## Table of mean nearest-neighbour distance and density of states near the Fermi level for films with (100) faces

The table lists the mean nearest-neighbour distance and density of states near the Fermi level of 19 films with (100) faces. All values were calculated with PBEsol in the unnamed plane-wave code.

| crystal | crystal structure | film | mean nearest-neighbour distance (Å) | DOS within 0.2 eV of the Fermi level (states/eV per atom) |
|---|---|---|---|---|
| Ti2InNi2(100) | P4_2/mnm | 3.4 Å | 2.413 | 1.279 |
| CoRh(100) | C2/m | 4.2 Å | 2.438 | 1.145 |
| Pd4S(100) | P-42_1c | 5.1 Å | 2.265 | 1.025 |
| Ta8Pd(100) | I4/mmm | 14.4 Å | 2.779 | 0.975 |
| Ba2IrO4(100) | I4/mmm | 8.0 Å | 2.177 | 0.948 |
| Hf2TaSi2(100) | P4/mbm | 6.8 Å | 2.574 | 0.881 |
| ZrHfTi2N2(100) | Cmmm | 3.5 Å | 2.094 | 0.764 |
| YCu2(100) | Imma | 6.4 Å | 2.572 | 0.751 |
| ZrHf3Ta2Si4(100) | – | 14 Å, Zr at the surface | 2.565 | 0.737 |
| CoGe(100) | C2/m | 17.1 Å | 2.349 | 0.667 |
| Co3NiGe4(100) | – | 11 Å, Ni at the surface | 2.348 | 0.601 |
| Te3S2(100) | – | 11 Å, S at the surface | 2.701 | 0.587 |
| CoCuGe2(100) | Pmn2_1 | 5.2 Å | 2.303 | 0.521 |
| BaAl4(100) | I4/mmm | 9.0 Å | 2.830 | 0.491 |
| In8Cu3Ag3Sn4(100) | – | 10 Å, Sn at the surface | 2.731 | 0.486 |
| Sn3Pb2Sb5(100) | – | 15 Å, Pb at the surface | 3.022 | 0.448 |
| NiSi(100) | Pmmn | 8.8 Å | 2.295 | 0.388 |
| Hf5Si2Ge3Te5(100) | – | 10 Å, Si at the surface | 2.778 | 0.343 |
| RuB2(100) | Pmmn | 8.6 Å | 1.882 | 0.289 |

In this table, the mean nearest-neighbour distance of Sn3Pb2Sb5(100) is the largest, at 3.022 Å. That of RuB2(100) is the smallest, at 1.882 Å. Knowing the density of states near the Fermi level of a crystal here says little about its mean nearest-neighbour distance. Compare ZrHfTi2N2(100) and YCu2(100). Their density of states near the Fermi level is almost equal, at 0.764 states/eV per atom and 0.751 states/eV per atom. Their mean nearest-neighbour distance differs, at 2.094 Å and 2.572 Å.